The table lists ionisation energy, electron affinity and surface energy for 7 films with (10-10) faces, all calculated with r2SCAN in VASP.

```json
[
  {"crystal": "AlN(10-10)", "crystal structure": "wurtzite", "film": "13.6 Å", "ionisation energy (eV)": 5.81, "electron affinity (eV)": 2.585, "surface energy (J/m²)": 2.4},
  {"crystal": "Mg2SnS3(10-10)", "crystal structure": "P-3m1", "film": "13.1 Å", "ionisation energy (eV)": 4.32, "electron affinity (eV)": 2.953, "surface energy (J/m²)": 0.7},
  {"crystal": "ZnPbSeS(10-10)", "crystal structure": "P6_3mc", "film": "3.4 Å", "ionisation energy (eV)": 5.43, "electron affinity (eV)": 3.666, "surface energy (J/m²)": 0.3},
  {"crystal": "AlP(10-10)", "crystal structure": "wurtzite", "film": "13.4 Å", "ionisation energy (eV)": 5.91, "electron affinity (eV)": 3.821, "surface energy (J/m²)": 0.9},
  {"crystal": "MgTe(10-10)", "crystal structure": "P6_422", "film": "14.2 Å", "ionisation energy (eV)": 5.96, "electron affinity (eV)": 3.883, "surface energy (J/m²)": 0.4},
  {"crystal": "ZnSe(10-10)", "crystal structure": "P6_3mc", "film": "10.3 Å", "ionisation energy (eV)": 5.81, "electron affinity (eV)": 3.890, "surface energy (J/m²)": 0.5},
  {"crystal": "AlInO3(10-10)", "crystal structure": "P6_3/mmc", "film": "5.7 Å", "ionisation energy (eV)": 6.21, "electron affinity (eV)": 4.122, "surface energy (J/m²)": 1.0}
]
```

Where the electron affinity is larger, the ionisation energy tends to be higher as well. Compare ZnPbSeS(10-10) with AlN(10-10): ZnPbSeS(10-10) has the larger electron affinity (3.666 eV against 2.585 eV) but the lower ionisation energy (5.43 eV against 5.81 eV).